Computed volume per atom, density and minimum direct gap of crystals of space group I-4m2

PBE calculations with VASP 6.6.1 were performed for 11 crystals of space group I-4m2, and the resulting volume per atom, density and minimum direct gap are given in the table. The values of the mean atomic mass are derived from the composition alone and are not results of the calculations.

| crystal | volume per atom (Å³) | mean atomic mass (u) | density (g/cm³) | minimum direct gap (eV) |
|---|---|---|---|---|
| Mg5TeS4 | 25.02 | 37.74 | 2.50 | 1.9 |
| ZnCdTeSe | 29.63 | 96.09 | 5.39 | 0.3 |
| Cd5TeS4 | 27.93 | 81.79 | 4.86 | 0.5 |
| Y2AlInN4 | 13.03 | 46.96 | 5.98 | 1.7 |
| CdPb4Se5 | 38.52 | 133.61 | 5.76 | 0.8 |
| Si2C3 | 9.55 | 18.44 | 3.21 | 1.6 |
| Sc2GaInN4 | 11.59 | 41.31 | 5.92 | 1.6 |
| MgCd2Se3 | 28.81 | 81.01 | 4.67 | 1.1 |
| Pb5Te2S3 | 41.09 | 138.74 | 5.61 | 0.6 |
| YSc2AlN4 | 11.82 | 32.73 | 4.60 | 0.5 |
| Zn5Te2S3 | 23.65 | 67.83 | 4.76 | 1.0 |

The upper end of the volume per atom range is occupied by Pb5Te2S3 (41.09 Å³) and the lower end by Si2C3 (9.55 Å³). A broad positive correlation between volume per atom and mean atomic mass is observed, with a larger volume per atom mostly going together with a higher mean atomic mass. This tendency is not followed by Mg5TeS4 and Y2AlInN4. Although the volume per atom of Mg5TeS4 is larger (25.02 Å³ against 13.03 Å³), its mean atomic mass of 37.74 u is lower than the 46.96 u of Y2AlInN4. For the 3 crystals that contain nitrogen, the volume per atom averages 12.15 Å³, against 28.02 Å³ for all other entries.